## Values of Young's modulus and lattice parameter b in a set of crystals of space group Imma that contain oxygen

The table lists the Young's modulus and lattice parameter b of 12 crystals of space group Imma that contain oxygen, calculated with rigid-ion Morse in LAMMPS 22 Jul 2025.

```
crystal    Young's modulus (GPa)   b (Å)
CaZrO3                       243  8.0225
BaZrTi2O7                    228  7.5466
ScAlO3                       246  7.5390
CaMnSnO4                      86  6.4356
Mg2ZrO4                      160  6.3546
Mg2SnO4                      165  6.2354
TiMnNiO4                     186  6.0777
ScZnAlO4                     217  6.0423
TiMnZnO4                     178  5.9863
LiTiCrO4                     196  5.9617
MgCoGeO4                     189  5.8851
MgAl2O4                      279  5.7049
```

CaMnSnO4 sits at the bottom of the Young's modulus range with 86 GPa, and MgAl2O4 at the top with 279 GPa. Compared across the table, lattice parameter b and Young's modulus follow no evident pattern.